**Results for crystals that contain lutetium: longitudinal speed of sound, density and maximum zone-centre phonon frequency without LO shift**

The table below gives the longitudinal speed of sound, density and maximum zone-centre phonon frequency without LO shift of 6 crystals that contain lutetium. All values were calculated with SevenNet-0 in SevenNet 0.13.0.

```
crystal,longitudinal speed of sound (km/s),density (g/cm³),"max. phonon at Γ, no LO shift (cm⁻¹)"
LuNiAg2O4 (C2/m),4.193,7.6,605
LaLuSi2O7 (C2),6.031,5.3,958
Lu3InO6 (Pm),4.935,8.7,614
LuZrHf2 (Pmm2),3.047,10.8,116
LaLu3S4 (Pm-3m),4.195,7.8,295
Ca2LuRuO6 (C2/m),6.175,5.8,709
```

No crystal in the table exceeds the longitudinal speed of sound of Ca2LuRuO6, which is 6.175 km/s, and none falls below that of LuZrHf2, which is 3.047 km/s. Crystals with a higher maximum zone-centre phonon frequency without LO shift mostly have a higher longitudinal speed of sound as well. The tendency does not hold for LuNiAg2O4 and LaLu3S4. With 605 cm⁻¹ against 295 cm⁻¹, LuNiAg2O4 has the higher maximum zone-centre phonon frequency without LO shift, but with 4.193 km/s against 4.195 km/s, its longitudinal speed of sound is lower.